This table gives calculated bulk modulus, minimum optical phonon frequency and elastic constant C13 for 12 crystals of space group P3m1. The calculations used LDA and were run in SIESTA. The mean atomic mass is not a calculated result but follows directly from the chemical formula.

| crystal | bulk modulus (GPa) | min. optical phonon at Γ (cm⁻¹) | mean atomic mass (u) | C13 (GPa) |
|---|---|---|---|---|
| MgBeO2 | 155.7 | 224.3 | 16 | 110.6 |
| Mg2ZnAsP | 69.8 | 128.0 | 44 | 37.0 |
| Mg2HgAsP | 66.2 | 95.3 | 71 | 39.3 |
| CdHgSeS | 63.0 | 18.2 | 106 | 50.9 |
| Re2SeS3 | 56.7 | 32.0 | 91 | 35.4 |
| ZnCdHgTe3 | 55.9 | 22.4 | 127 | 40.0 |
| Zn2PBr | 46.5 | 38.8 | 60 | 16.6 |
| Zn2AsBr | 41.5 | 32.2 | 71 | 14.5 |
| Ga4TeSeS2 | 37.9 | 27.6 | 69 | 16.6 |
| NaLi5As2 | 36.9 | 79.0 | 26 | 10.7 |
| In4Se3S | 34.4 | 21.8 | 91 | 18.1 |
| Mg2PI | 29.4 | 51.2 | 52 | 11.4 |

In most cases, a crystal with a higher elastic constant C13 than another also has the higher bulk modulus of the two. Compared with Zn2AsBr, In4Se3S has a higher elastic constant C13 (18.1 GPa versus 14.5 GPa) but a lower bulk modulus (34.4 GPa versus 41.5 GPa), contrary to the general pattern. A further exception is CdHgSeS, whose elastic constant C13 of 50.9 GPa is higher than the 37.0 GPa of Mg2ZnAsP, yet whose bulk modulus of 63.0 GPa is lower than that of Mg2ZnAsP (69.8 GPa). Among these crystals, MgBeO2 shows the highest bulk modulus (155.7 GPa), while Mg2PI shows the lowest (29.4 GPa). For the 4 crystals that contain magnesium, the mean bulk modulus comes to 80.3 GPa, whereas the other crystals average 46.6 GPa.

Calculations of this kind do not show whether all of these crystals can be made, and some of them exist only on paper.